# Summary of minimum direct gap, electron affinity and ionisation energy in films that contain aluminium

For 7 films that contain aluminium, we calculated the minimum direct gap, electron affinity and ionisation energy with PBE+D4, using CP2K, and collect the results here. The structures had been relaxed beforehand with PBE.

```
crystal            crystal structure    film  minimum direct gap (eV)  electron affinity (eV)  ionisation energy (eV)
AlGaO3(001)                     C2/m   5.6 Å                    1.961                   5.541                    7.22
Al4GaP5(11-20)                   R3m   7.8 Å                    1.607                   4.451                    5.89
AlGa3SbAs3(11-20)               P3m1   6.2 Å                    0.640                   4.373                    5.01
Al2O3(10-11)                    R-3c   6.0 Å                    4.789                   3.341                    8.11
AlN(10-10)                  wurtzite  13.5 Å                    2.852                   2.851                    5.60
AlHO2(110)                      Pnma   4.1 Å                    3.976                   2.598                    6.56
LuAlO3(11-20)                    R3c   7.9 Å                    3.576                   2.536                    6.11
```

As the minimum direct gap rises, the ionisation energy mostly rises too, though not in every case. LuAlO3(11-20) runs against this trend: its minimum direct gap is larger than that of AlGaO3(001) (3.576 eV against 1.961 eV), yet its ionisation energy, at 6.11 eV, is lower than the 7.22 eV of AlGaO3(001).